**Maximum gap near the Fermi level and defect formation energy of point defects in crystals that contain magnesium**

For 10 point defects in crystals that contain magnesium, the maximum gap near the Fermi level and defect formation energy were obtained from PBEsol calculations in GPAW and are collected in the following table.

```
crystal     crystal structure                                      defect  max. gap near the Fermi level (eV)  defect formation energy (eV)
MgSnO3                    R-3                Mg vacancy, cell of 39 atoms                                 2.6                          9.43
Mg2SiGeO6                  R3  Mg vacancy (site 2 of 2), cell of 39 atoms                                 4.5                          8.75
Mg3NiF8                  P2/m   F vacancy (site 1 of 4), cell of 23 atoms                                 0.7                          6.31
Mg2SiSnN4                 I-4           Mg interstitial, cell of 33 atoms                                 1.5                          5.07
MgV2O6                   C2/m   O vacancy (2-fold site), cell of 26 atoms                                 1.9                          4.46
MgAg2SiS4                 I-4                Mg vacancy, cell of 31 atoms                                 1.8                          4.26
MgZnCd2S4                P3m1                Zn vacancy, cell of 31 atoms                                 1.6                          4.05
MgAl2Se2S2             I4_1md           Se interstitial, cell of 29 atoms                                 1.0                          1.89
MgZnCdO3                 P3m1         Cd-on-Zn antisite, cell of 24 atoms                                 0.9                          0.99
MgHgTeSe                  R3m            F interstitial, cell of 29 atoms                                 0.5                         -3.41
```

- A higher defect formation energy is generally accompanied by a larger maximum gap near the Fermi level, although the trend is not strict.
- An exception is found for the F vacancy in Mg3NiF8 and the Zn vacancy in MgZnCd2S4. The defect formation energy of the F vacancy in Mg3NiF8 is higher (6.31 eV against 4.05 eV), yet its maximum gap near the Fermi level is smaller (0.7 eV against 1.6 eV).
- Likewise, the Mg interstitial in Mg2SiSnN4 has a higher defect formation energy than the Mg vacancy in MgAg2SiS4 (5.07 eV and 4.26 eV, respectively), yet the maximum gap near the Fermi level of the Mg interstitial in Mg2SiSnN4 is smaller (1.5 eV compared with 1.8 eV).

The defects are considered in the neutral state, with energies given for exchange of atoms with the pure elements.